### Density, maximum zone-centre phonon frequency without LO shift and volume per atom of crystals that contain cadmium

Take 16 crystals that contain cadmium. Their density, maximum zone-centre phonon frequency without LO shift and volume per atom, as listed below, were obtained from Stillinger-Weber calculations in LAMMPS. The mean atomic mass is given by the composition. The calculations do not produce it.

```
crystal         structure  mean atomic mass (u)  density (g/cm³)  max. phonon at Γ, no LO shift (cm⁻¹)  volume per atom (Å³)
ZnCd2Hg2Se5          Imm2                   109             6.73                                303.44                 26.80
ZnCdHgSe3            P3m1                   103             6.54                                313.58                 26.03
Zn2Cd2Te3Se           R3m                   102             5.75                                272.80                 29.52
Zn2Cd3Se3S2            Cm                    77             5.22                                424.79                 24.48
Cd3Hg2Te3S2            Cm                   119             6.56                                343.51                 30.01
CdSe          zinc blende                    96             5.74                                259.71                 27.68
ZnCd2Hg2S5           Imm2                    85             5.93                                436.86                 23.83
Zn2CdHg2Te5            Cm                   128             6.76                                264.99                 31.51
ZnCd4Te5               Cm                   115             5.84                                255.78                 32.78
Cd4TeSeS2            P3m1                    90             5.41                                356.32                 27.62
Cd4TeSeS2              Cm                    90             5.41                                360.49                 27.66
Cd4Hg2Te3Se3         P3m1                   123             6.62                                244.70                 30.73
Cd7HgSe8               Cm                   101             6.06                                256.54                 27.74
Cd3HgSe4             P3m1                   107             6.38                                256.66                 27.80
Cd6SeS5                Cm                    76             5.00                                377.94                 25.29
Cd4Te3Se             P3m1                   114             5.85                                235.39                 32.33
```

ZnCd2Hg2S5 has the highest maximum zone-centre phonon frequency without LO shift here, 436.86 cm⁻¹. Cd4Te3Se has the lowest, 235.39 cm⁻¹. Now compare the volume per atom with the maximum zone-centre phonon frequency without LO shift. Crystals whose volume per atom is larger mostly have a lower maximum zone-centre phonon frequency without LO shift. This is a tendency, not a strict rule. Compare Cd3Hg2Te3S2 with CdSe. The volume per atom is 30.01 Å³ for Cd3Hg2Te3S2 and 27.68 Å³ for CdSe. The maximum zone-centre phonon frequency without LO shift is 343.51 cm⁻¹ for Cd3Hg2Te3S2 and 259.71 cm⁻¹ for CdSe. So here the trend breaks, since the maximum zone-centre phonon frequency without LO shift of Cd3Hg2Te3S2 is higher. Take the 6 crystals that contain sulfur as one group. Their maximum zone-centre phonon frequency without LO shift averages 383.32 cm⁻¹. Everything else averages 266.36 cm⁻¹.